Computed densities of states near the Fermi level for a set of crystals of two elements

Calculations with rev-vdW-DF2 in CP2K 2026.2 gave the densities of states near the Fermi level of the 10 crystals of two elements shown below. The structures used here are those obtained by relaxation with PBE+D3(BJ). Unlike the other columns, the mean atomic mass requires no calculation, only the formula.

| crystal | structure | DOS within 0.2 eV of the Fermi level (states/eV per atom) | mean atomic mass (u) |
|---|---|---|---|
| NbSe2 | R3m | 0.9 | 83.62 |
| NbS2 | R3m | 0.9 | 52.34 |
| IrS2 | P6_3/mmc | 0.8 | 85.45 |
| Hf3Te4 | R-3m | 0.8 | 149.41 |
| WP2 | I4/mmm | 0.5 | 81.93 |
| TaSe2 | CdI2 type | 0.5 | 112.96 |
| Pt3Te2 | I4/mmm | 0.4 | 168.09 |
| WGe2 | I4/mmm | 0.3 | 109.70 |
| ZrSe3 | P2_1/m | 0.1 | 82.03 |
| WSi2 | I4/mmm | 0.1 | 80.00 |

The mean atomic mass hardly separates WP2 (81.93 u) from ZrSe3 (82.03 u). Their densities of states near the Fermi level, 0.5 states/eV per atom and 0.1 states/eV per atom, differ distinctly. Sorting by mean atomic mass gives no consistent order in density of states near the Fermi level. Dividing the table by whether the crystals contain tungsten gives 3 crystals with a mean density of states near the Fermi level of 0.3 states/eV per atom and a remainder with a mean of 0.6 states/eV per atom.